We calculate the minimum direct gap and volume per atom of 14 crystals of three elements with LDA, running CP2K, and collect the results in this table. The mean atomic mass column needs only the formula of each crystal, not a calculation.

```json
[
  {"crystal": "Cd3HgTe4 (P-43m)", "minimum direct gap (eV)": 0.294, "volume per atom (Å³)": 33.641, "mean atomic mass (u)": 131.0},
  {"crystal": "ZnCdTe2 (R3m)", "minimum direct gap (eV)": 0.776, "volume per atom (Å³)": 30.365, "mean atomic mass (u)": 108.2},
  {"crystal": "Zn3Cd2Te5 (R3m)", "minimum direct gap (eV)": 0.839, "volume per atom (Å³)": 29.748, "mean atomic mass (u)": 105.9},
  {"crystal": "Al2SeS (P2_1/m)", "minimum direct gap (eV)": 1.578, "volume per atom (Å³)": 22.452, "mean atomic mass (u)": 41.2},
  {"crystal": "Sn4SeS7 (Cm)", "minimum direct gap (eV)": 1.021, "volume per atom (Å³)": 21.859, "mean atomic mass (u)": 64.9},
  {"crystal": "Mo2TeSe3 (Cm)", "minimum direct gap (eV)": 1.117, "volume per atom (Å³)": 21.030, "mean atomic mass (u)": 92.7},
  {"crystal": "Mo2SeS3 (P2_1/m)", "minimum direct gap (eV)": 1.321, "volume per atom (Å³)": 17.666, "mean atomic mass (u)": 61.2},
  {"crystal": "Si3GeO8 (P3m1)", "minimum direct gap (eV)": 5.473, "volume per atom (Å³)": 17.478, "mean atomic mass (u)": 23.7},
  {"crystal": "MgSnO2 (Aem2)", "minimum direct gap (eV)": 1.756, "volume per atom (Å³)": 12.998, "mean atomic mass (u)": 43.8},
  {"crystal": "CuSbF4 (R-3m)", "minimum direct gap (eV)": 0.763, "volume per atom (Å³)": 12.953, "mean atomic mass (u)": 43.5},
  {"crystal": "Y2AlN3 (Immm)", "minimum direct gap (eV)": 0.950, "volume per atom (Å³)": 12.224, "mean atomic mass (u)": 41.1},
  {"crystal": "NaNO2 (Imm2)", "minimum direct gap (eV)": 2.501, "volume per atom (Å³)": 12.207, "mean atomic mass (u)": 17.2},
  {"crystal": "In4Si3O12 (I-43d)", "minimum direct gap (eV)": 1.357, "volume per atom (Å³)": 11.914, "mean atomic mass (u)": 38.7},
  {"crystal": "CdH2O2 (P-3m1)", "minimum direct gap (eV)": 1.947, "volume per atom (Å³)": 9.305, "mean atomic mass (u)": 29.3}
]
```

The minimum direct gap ranges from 0.294 eV for Cd3HgTe4 to 5.473 eV for Si3GeO8. As a rule, though not without exceptions, the mean atomic mass is lower where the minimum direct gap is larger. Mo2TeSe3 breaks the pattern relative to CuSbF4. Its minimum direct gap is larger (1.117 eV against 0.763 eV), while its mean atomic mass is higher (92.7 u against 43.5 u). The mean minimum direct gap is 2.607 eV among the 5 crystals that contain oxygen and 0.962 eV among the others. Expect slightly high densities here: LDA usually gives volumes a little smaller than measured.